For 11 crystals with the cubic perovskite structure, the lattice parameter a and density come from calculations with SevenNet-0 in SevenNet 0.13.0. The table collects them. The mean atomic mass column is not computed. It is fixed by the chemical formula.

| crystal | a (Å) | mean atomic mass (u) | density (g/cm³) |
|---|---|---|---|
| NdNiO3 | 3.8174 | 50.19 | 7.49 |
| LaCrO3 | 3.9250 | 47.78 | 6.56 |
| LaFeO3 | 3.9555 | 48.55 | 6.51 |
| NaNbO3 | 4.0088 | 32.78 | 4.22 |
| RbCaF3 | 4.5198 | 36.51 | 3.28 |
| RbHgF3 | 4.6324 | 68.61 | 5.73 |
| CsTlCl3 | 5.5859 | 88.73 | 4.23 |
| RbSnCl3 | 5.5918 | 62.11 | 2.95 |
| RbEuCl3 | 5.6424 | 68.76 | 3.18 |
| CsTlBr3 | 5.8762 | 115.40 | 4.72 |
| CsTlI3 | 6.2737 | 143.60 | 4.83 |

The lattice parameter a ranges from 3.8174 Å for NdNiO3 to 6.2737 Å for CsTlI3. As a tendency, the mean atomic mass is higher in crystals whose lattice parameter a is larger. An exception to the trend: NaNbO3 has a larger lattice parameter a than NdNiO3 (4.0088 Å against 3.8174 Å), but a lower mean atomic mass (32.78 u against 50.19 u). The series CsTlCl3 5.5859 Å, CsTlBr3 5.8762 Å, CsTlI3 6.2737 Å replaces one element by the next one down its group. The lattice parameter a increases at every step. The mean lattice parameter a is 3.9267 Å for the 4 crystals that contain oxygen, and 5.4460 Å for the others.